Calculated lattice parameter a and formation energy of crystals with the fluorite structure

We calculated the lattice parameter a and formation energy of 9 crystals with the fluorite structure at the PET-MAD-S 1.6+D3(BJ) level with UPET. The values are listed in the table below. We note that the mean atomic mass follows from the composition and was not computed.

| crystal | mean atomic mass (u) | a (Å) | formation energy (eV/atom) |
|---|---|---|---|
| BaBr2 | 99.0 | 7.672 | −2.7700 |
| CaBr2 | 66.6 | 7.085 | −2.4424 |
| CdBr2 | 90.7 | 6.885 | −0.9288 |
| CaCl2 | 37.0 | 6.663 | −2.7905 |
| CdCl2 | 61.1 | 6.486 | −1.2092 |
| BaF2 | 58.4 | 6.172 | −4.2581 |
| SrF2 | 41.9 | 5.776 | −4.3146 |
| CaF2 | 26.0 | 5.432 | −4.3068 |
| MgF2 | 20.8 | 4.900 | −3.7301 |

CdBr2 shows the highest formation energy of all entries, −0.9288 eV/atom. At the other end of the range lies SrF2, with −4.3146 eV/atom. The formation energy and the lattice parameter a are positively correlated in this set, in that a higher formation energy usually goes together with a larger lattice parameter a.

CdBr2 and BaBr2 depart from this trend: CdBr2 has the higher formation energy (−0.9288 eV/atom against −2.7700 eV/atom), yet its lattice parameter a is smaller (6.885 Å against 7.672 Å). The formation energy neither rises nor falls consistently on going down the group in the series MgF2 −3.7301 eV/atom, CaF2 −4.3068 eV/atom, SrF2 −4.3146 eV/atom, BaF2 −4.2581 eV/atom.